**Calculated change in volume per atom, distance to the site's neighbours and substitution energy for a set of point defects in crystals that contain palladium**

The table below collects the change in volume per atom, distance to the site's neighbours and substitution energy of 13 point defects in crystals that contain palladium, all of which were calculated at the PET-MAD-S 1.6 level with UPET.

| crystal | crystal structure | defect | change in volume (%) | mean distance to neighbours (Å) | substitution energy (eV) |
|---|---|---|---|---|---|
| InPd | R-3m | Sn-doped, cell of 32 atoms | 0.21 | 2.9830 | 0.2 |
| CuAg4PdSn2 | Pm | Au-doped, cell of 32 atoms | 0.93 | 2.9603 | 0.5 |
| Pd5GeSn | P4/mmm | Cd-doped, cell of 28 atoms | -0.08 | 2.8549 | 0.5 |
| AlPd | CsCl type | Pb-doped, cell of 32 atoms | 2.79 | 2.7947 | 2.5 |
| PdSb | NiAs type | Zn-doped, cell of 32 atoms | 0.35 | 2.7926 | 0.8 |
| In7Pd3 | Im-3m | Sn-doped, cell of 40 atoms | 0.07 | 2.7574 | 0.3 |
| PdPt | R-3m | Li-doped, cell of 32 atoms | -0.59 | 2.7388 | -1.9 |
| ZnAl4Pd | I422 | Cd-doped, cell of 24 atoms | 2.74 | 2.7341 | 1.1 |
| Cu4Pd | P4_2/m | Li-doped, cell of 40 atoms | 0.10 | 2.6088 | -0.5 |
| Li4Ga2PdPt | R3m | Ge-doped, cell of 32 atoms | -0.15 | 2.5816 | 0.0 |
| Pd2Ge | P-62m | Si-doped, cell of 27 atoms | -0.55 | 2.5601 | -0.4 |
| SrPdP | P6_3/mmc | S-doped, cell of 24 atoms | -0.25 | 2.4728 | -0.9 |
| CdPd5As | P4/mmm | Si-doped, cell of 28 atoms | -0.78 | 2.4415 | -0.7 |

Taken together, the entries show the substitution energy growing with the change in volume per atom in most cases, so that a larger change in volume per atom mostly goes with a higher substitution energy. One departure from the trend concerns Sn-doped InPd and Cd-doped Pd5GeSn. Although the change in volume per atom of Sn-doped InPd is larger, at 0.21 % compared with -0.08 %, its substitution energy is lower, 0.2 eV against 0.5 eV. Li-doped PdPt has the lowest substitution energy in the table, -1.9 eV, whereas that of Pb-doped AlPd, 2.5 eV, is the highest.